Crystals with the Heusler structure: Fermi velocity and net spin moment per atom

The table lists 9 crystals with the Heusler structure. For each one it gives the Fermi velocity and net spin moment per atom. All values were calculated with AM05 in Quantum ESPRESSO. The structures used here come from an earlier relaxation with PBEsol, which is another method.

```
crystal  mean Fermi velocity (×10⁵ m/s)  net moment per atom (μB)
Fe2RuPb                           2.918                      1.48
GaFe2Ru                           2.365                      1.35
GaFeCo2                           5.390                      1.25
MnGaCo2                           1.858                      1.03
CrCo2Si                           1.715                      1.00
CrGaCo2                           1.225                      0.76
VCo2Si                            1.881                      0.58
CoCu2Sn                           3.658                      0.24
ZrGaCo2                           2.709                      0.23
```

We find no clear link between net spin moment per atom and Fermi velocity in this data. The Fermi velocity spans from 1.225 ×10⁵ m/s for CrGaCo2 to 5.390 ×10⁵ m/s for GaFeCo2. 3 crystals in the table contain iron. Their mean Fermi velocity is 3.558 ×10⁵ m/s. For the others, the mean is 2.174 ×10⁵ m/s.